For 10 films with (110) faces I calculated the mean nearest-neighbour distance, ionisation energy and band gap with r2SCAN, using the unnamed plane-wave code. The results are in the table.

<table>
<tr><th>crystal</th><th>crystal structure</th><th>film</th><th>mean nearest-neighbour distance (Å)</th><th>ionisation energy (eV)</th><th>band gap (eV)</th></tr>
<tr><td>TlPbI3(110)</td><td>Cmcm</td><td>13.1 Å</td><td>3.1812</td><td>6.182</td><td>2.692</td></tr>
<tr><td>Sr2MgSb2(110)</td><td>Cmc2_1</td><td>9.2 Å</td><td>2.9619</td><td>3.160</td><td>1.070</td></tr>
<tr><td>MgZnTe2(110)</td><td>I-42d</td><td>6.7 Å</td><td>2.6319</td><td>5.730</td><td>2.346</td></tr>
<tr><td>CdSe(110)</td><td>zinc blende</td><td>11.0 Å</td><td>2.6131</td><td>5.947</td><td>1.653</td></tr>
<tr><td>GaAlSb2(110)</td><td>I-42d</td><td>4.3 Å</td><td>2.6078</td><td>5.210</td><td>1.477</td></tr>
<tr><td>CuI(110)</td><td>zinc blende</td><td>14.8 Å</td><td>2.5674</td><td>4.811</td><td>1.933</td></tr>
<tr><td>LaNiBi(110)</td><td>half-Heusler</td><td>4.7 Å</td><td>2.4949</td><td>3.279</td><td>0.750</td></tr>
<tr><td>SrF2(110)</td><td>fluorite</td><td>10.2 Å</td><td>2.4515</td><td>6.792</td><td>6.287</td></tr>
<tr><td>SiS2(110)</td><td>I-42d</td><td>9.7 Å</td><td>2.0798</td><td>7.008</td><td>2.800</td></tr>
<tr><td>MgSiO3(110)</td><td>Cmcm</td><td>7.7 Å</td><td>1.7600</td><td>6.236</td><td>3.463</td></tr>
</table>

- Of all the crystals in the table, SiS2(110) came out with the highest ionisation energy, 7.008 eV, while Sr2MgSb2(110) came out with the lowest ionisation energy, 3.160 eV.
- There was a general tendency for a higher ionisation energy to go with a larger band gap.
- One exception was CdSe(110): its ionisation energy was higher than that of MgZnTe2(110) (5.947 eV against 5.730 eV), yet its band gap was smaller (1.653 eV against 2.346 eV).